Density and mean nearest-neighbour distance for a set of crystals with the rock-salt structure

Here are 16 crystals with the rock-salt structure with their density and mean nearest-neighbour distance. None of these numbers were measured. They come from PET-OMAD-S calculations run in UPET.

| crystal | density (g/cm³) | mean nearest-neighbour distance (Å) |
|---|---|---|
| HgO | 12.778 | 2.4144 |
| InC | 7.740 | 2.3872 |
| NaF | 2.778 | 2.3239 |
| TlH | 9.851 | 2.5868 |
| TlBr | 6.699 | 3.2783 |
| ZrAs | 6.993 | 2.7020 |
| NaI | 3.781 | 3.2047 |
| KBr | 2.814 | 3.2745 |
| MoP | 7.167 | 2.4499 |
| SnC | 8.142 | 2.3710 |
| VSi | 4.660 | 2.4148 |
| BAs | 5.957 | 2.2862 |
| YZn | 5.180 | 2.9135 |
| RhTe | 9.569 | 2.7145 |
| NaH | 1.445 | 2.3978 |
| VN | 6.395 | 2.0354 |

At the top for mean nearest-neighbour distance stands TlBr, with 3.2783 Å. At the bottom stands VN, with 2.0354 Å. In this set, the mean nearest-neighbour distance does not track the density. The two seem unrelated. NaF and KBr have nearly the same density, 2.778 g/cm³ and 2.814 g/cm³. Their mean nearest-neighbour distance differs clearly, though: 2.3239 Å against 3.2745 Å.